Below are the distance to the site's neighbours and substitution energy of 16 gold-doped crystals, each calculated with PBEsol using the unnamed code.

\begin{tabular}{lrrrr}
\hline
crystal & crystal structure & defect & mean distance to neighbours (Å) & substitution energy (eV) \\
\hline
ThPd & Pnma & Au-doped, cell of 32 atoms & 3.0490 & 0.21 \\
Sb & R-3m & Au-doped, cell of 32 atoms & 2.8981 & 0.44 \\
AgPt3 & Cu3Au type & Au-doped, cell of 32 atoms & 2.8062 & 0.17 \\
VIr3 & I4/mmm & Au-doped, cell of 32 atoms & 2.7449 & 1.11 \\
Ti2Pd & I4/mmm & Au-doped, cell of 27 atoms & 2.7368 & 0.40 \\
ZnCu2SiTe4 & I-42m & Au-doped, cell of 32 atoms & 2.6857 & 0.70 \\
CdAs2 & I4\_122 & Au-doped, cell of 24 atoms & 2.6530 & 1.22 \\
AlIr & CsCl type & Au-doped, cell of 32 atoms & 2.6265 & 2.08 \\
CuPd & CsCl type & Au-doped, cell of 32 atoms & 2.5925 & -0.18 \\
FeNi3 & I4/mmm & Au-doped, cell of 32 atoms & 2.5519 & 0.62 \\
GaCuSe2 & I-42d & Au-doped, cell of 40 atoms & 2.5473 & 0.73 \\
Mg2CdSeS2 & Cmc2\_1 & Au-doped, cell of 36 atoms & 2.5175 & 3.91 \\
HfN & rock salt & Au-doped, cell of 54 atoms & 2.4261 & 6.37 \\
BaCu3O4 & Cmmm & Au-doped, cell of 32 atoms & 2.0102 & 1.54 \\
CaNi4O8 & R-3m & Au-doped, cell of 26 atoms & 1.9949 & 3.75 \\
LiTaO3 & R3c & Au-doped, cell of 70 atoms & 1.9930 & 11.39 \\
\hline
\end{tabular}

I see a tendency for a larger distance to the site's neighbours to go with a lower substitution energy. It is not without exceptions. I note an exception in Au-doped VIr3 and Au-doped CuPd. The distance to the site's neighbours is 2.7449 Å for Au-doped VIr3 and 2.5925 Å for Au-doped CuPd, and the substitution energy is 1.11 eV and -0.18 eV, so the substitution energy of Au-doped VIr3 is higher. Au-doped BaCu3O4 and Au-doped LiTaO3 share almost the same distance to the site's neighbours, at 2.0102 Å and 1.9930 Å, but their substitution energy differs, 1.54 eV for Au-doped BaCu3O4 and 11.39 eV for Au-doped LiTaO3.

Defect energies are for neutral defects, with atoms exchanged with the pure elements.